**Defect formation energy and gap between filled and empty levels in point defects in crystals that contain zinc**

The table holds the defect formation energy and gap between filled and empty levels of 14 point defects in crystals that contain zinc. All values are my own calculations with LDA, run in CP2K.

| crystal | crystal structure | defect | defect formation energy (eV) | gap between filled and empty levels (eV) |
|---|---|---|---|---|
| MgZnF4 | Cmmm | Mg-on-Zn antisite, cell of 24 atoms | -3.66 | 4.9 |
| ZnCd5Te3Se3 | Cm | Se-on-Te antisite (next to 3 Cd and 1 Zn), cell of 36 atoms | -0.39 | 0.3 |
| ZnHgSe2 | R3m | Hg-on-Zn antisite, cell of 28 atoms | 0.86 | 0.0 |
| Cu2ZnSnS4 | I-4 | Cu vacancy (site 2 of 2), cell of 31 atoms | 0.93 | 0.0 |
| ScZnAlO4 | Imma | Al-on-Sc antisite, cell of 28 atoms | 0.96 | 3.4 |
| ZnGeSb2 | I-42d | Zn vacancy, cell of 31 atoms | 1.12 | 0.0 |
| Zn2TeSe | R3m | Se interstitial, +0.5% biaxial strain in the (0001) plane, cell of 29 atoms | 1.49 | 0.9 |
| Mg5ZnCdSe7 | Imm2 | Se vacancy (site 2 of 7), cell of 27 atoms | 2.80 | 0.6 |
| Zn3SeS2 | P3m1 | Zn interstitial, cell of 37 atoms | 3.04 | 0.6 |
| MgZn2Cd2Te5 | R3m | Te vacancy (next to 1 Mg and 3 Zn), cell of 29 atoms | 3.39 | 0.9 |
| ZnS | R3m | S vacancy (site 3 of 5), cell of 39 atoms | 4.04 | 1.7 |
| MgZn2S3 | P3m1 | Zn vacancy (site 2 of 2), cell of 23 atoms | 4.40 | 0.0 |
| Mg3Zn2O5 | C2/m | O vacancy (next to 3 Mg and 3 Zn), cell of 29 atoms | 5.48 | 2.6 |
| Mg2ZnO3 | P2/m | O vacancy (site 3 of 4), cell of 23 atoms | 6.08 | 1.5 |

In this set the defect formation energy is lowest for the Mg-on-Zn antisite in MgZnF4 (-3.66 eV) and highest for the O vacancy in Mg2ZnO3 (6.08 eV). Knowing the defect formation energy of a crystal in this table tells me little about its gap between filled and empty levels. Averaged over the 3 crystals that contain oxygen, the defect formation energy is 4.17 eV. For the rest it is 1.64 eV. For the defect energies I assume neutral defects and atoms exchanged with the pure elements.